Computed shear modulus and mean nearest-neighbour distance for crystals that contain nickel

Below are 13 crystals that contain nickel. Their shear modulus and mean nearest-neighbour distance were calculated with EAM. The program was LAMMPS 22 Jul 2025. These calculations do not settle whether each crystal can be made. Several may exist only on paper.

```
crystal       structure  shear modulus (GPa)  mean nearest-neighbour distance (Å)
Ni2CuAu5           P2/m                35.80                               2.7029
Fe3Ni2             R-3m                51.73                               2.4642
Ta8Ni3Pt           Ibam                54.32                               2.5671
FeNiPdPt           Pmm2                55.13                               2.6028
Co4NiCu5Pt2        Pmm2                55.55                               2.5058
FeCoNiCu         Pmn2_1                55.85                               2.4940
Co2NiPt            Pmmm                57.42                               2.4997
Ni8Pd3Pt           C2/m                58.71                               2.5563
Co3NiPd4           R-3m                59.90                               2.6402
CoNiCu2            P2/m                60.12                               2.5091
Al3Ni        Cu3Au type                67.56                               2.6881
Ni5Cu3             R-3m                79.01                               2.5108
Ni3Cu        Cu3Au type                81.95                               2.5057
```

For these crystals, knowing the mean nearest-neighbour distance does not help to guess the shear modulus. The highest shear modulus in the table belongs to Ni3Cu, at 81.95 GPa. The lowest belongs to Ni2CuAu5, at 35.80 GPa. CoNiCu2 (2.5091 Å) and Ni3Cu (2.5057 Å) are close in mean nearest-neighbour distance. In shear modulus they are far apart, at 60.12 GPa and 81.95 GPa.